Calculated volume per atom and bulk modulus of crystals that contain tin

The volume per atom and bulk modulus shown here for 17 crystals that contain tin come from PBE calculations run in CP2K 2026.2. Unlike the other columns, the mean atomic mass is simply worked out from each formula.

```json
[
  {"crystal": "GeSnPb2", "structure": "R3m", "volume per atom (Å³)": 36.95, "mean atomic mass (u)": 151, "bulk modulus (GPa)": 32.5},
  {"crystal": "SiSn2Pb", "structure": "R3m", "volume per atom (Å³)": 34.32, "mean atomic mass (u)": 118, "bulk modulus (GPa)": 37.7},
  {"crystal": "SnPbSeS", "structure": "Pmm2", "volume per atom (Å³)": 28.58, "mean atomic mass (u)": 109, "bulk modulus (GPa)": 40.4},
  {"crystal": "Sn4TeSe3", "structure": "Pm-3m", "volume per atom (Å³)": 29.46, "mean atomic mass (u)": 105, "bulk modulus (GPa)": 47.0},
  {"crystal": "Si3GeSn4", "structure": "Cm", "volume per atom (Å³)": 28.61, "mean atomic mass (u)": 79, "bulk modulus (GPa)": 50.1},
  {"crystal": "Si3Ge3Sn4", "structure": "R3m", "volume per atom (Å³)": 27.80, "mean atomic mass (u)": 78, "bulk modulus (GPa)": 50.2},
  {"crystal": "TiSi2Ge4Sn", "structure": "P-42m", "volume per atom (Å³)": 24.74, "mean atomic mass (u)": 64, "bulk modulus (GPa)": 59.2},
  {"crystal": "Si5GeSn2", "structure": "Pm", "volume per atom (Å³)": 24.44, "mean atomic mass (u)": 56, "bulk modulus (GPa)": 66.2},
  {"crystal": "GeSnO4", "structure": "F-43m", "volume per atom (Å³)": 25.29, "mean atomic mass (u)": 43, "bulk modulus (GPa)": 80.0},
  {"crystal": "Sc3SnB", "structure": "Pm-3m", "volume per atom (Å³)": 20.20, "mean atomic mass (u)": 53, "bulk modulus (GPa)": 82.6},
  {"crystal": "CuPd3Sn2", "structure": "Immm", "volume per atom (Å³)": 17.95, "mean atomic mass (u)": 103, "bulk modulus (GPa)": 113.3},
  {"crystal": "SiSn3C4", "structure": "P-43m", "volume per atom (Å³)": 14.93, "mean atomic mass (u)": 54, "bulk modulus (GPa)": 136.1},
  {"crystal": "ZrSnPb2O6", "structure": "P4/mmm", "volume per atom (Å³)": 14.55, "mean atomic mass (u)": 72, "bulk modulus (GPa)": 145.6},
  {"crystal": "TiSnPb2O6", "structure": "P4/mmm", "volume per atom (Å³)": 13.39, "mean atomic mass (u)": 68, "bulk modulus (GPa)": 151.4},
  {"crystal": "MnRh2Sn", "structure": "Heusler", "volume per atom (Å³)": 15.96, "mean atomic mass (u)": 95, "bulk modulus (GPa)": 163.3},
  {"crystal": "FeRu2Sn", "structure": "Heusler", "volume per atom (Å³)": 15.39, "mean atomic mass (u)": 94, "bulk modulus (GPa)": 194.3},
  {"crystal": "HfSiGeSnO8", "structure": "Cmm2", "volume per atom (Å³)": 10.77, "mean atomic mass (u)": 44, "bulk modulus (GPa)": 206.0}
]
```

- In most cases, the crystals with a higher bulk modulus show a smaller volume per atom.
- MnRh2Sn doesn't follow this tendency: its bulk modulus is higher than that of SiSn3C4 (163.3 GPa against 136.1 GPa), yet its volume per atom is larger (15.96 Å³ against 14.93 Å³).
- A further case is FeRu2Sn compared with ZrSnPb2O6. With 194.3 GPa against 145.6 GPa, the bulk modulus of FeRu2Sn is higher, yet its volume per atom is larger: 15.39 Å³ for FeRu2Sn and 14.55 Å³ for ZrSnPb2O6.
- Among these, HfSiGeSnO8 has the highest bulk modulus (206.0 GPa) and GeSnPb2 has the lowest bulk modulus (32.5 GPa).
- The mean bulk modulus is 145.8 GPa across the 4 crystals that contain oxygen, compared with 82.5 GPa across the others.